Calculated elastic constant C13 and Debye temperature of crystals of space group P31m

The table below lists the elastic constant C13 and Debye temperature of 11 crystals of space group P31m, all calculated at the SevenNet-l3i5 level with SevenNet.

| crystal | C13 (GPa) | elastic Debye temperature (K) |
|---|---|---|
| Tl3As5O9 | 3.10 | 83.66 |
| PtPb2 | 18.46 | 91.95 |
| Rb3As5O9 | 6.17 | 155.58 |
| Ga5InAs6 | 31.03 | 265.30 |
| In6AsN5 | 70.59 | 304.37 |
| Zn3Si2GeP6 | 37.52 | 327.07 |
| Sc6AsN5 | 94.79 | 375.74 |
| Sc5AlN6 | 97.07 | 569.20 |
| Al6AsN5 | 93.13 | 688.16 |
| Si5SnC6 | 81.60 | 796.34 |
| Al5GaN6 | 100.30 | 820.84 |

- A higher Debye temperature tends to accompany a higher elastic constant C13 in this table.
- The tendency does not hold for Si5SnC6 and Sc6AsN5. Although the Debye temperature of Si5SnC6 is higher (796.34 K as against 375.74 K), its elastic constant C13 of 81.60 GPa is lower than the 94.79 GPa of Sc6AsN5.
- Those crystals that contain nitrogen, 5 in number, average 91.18 GPa in elastic constant C13, whereas the rest average 29.65 GPa.
- The elastic constant C13 ranges from 3.10 GPa for Tl3As5O9 to 100.30 GPa for Al5GaN6.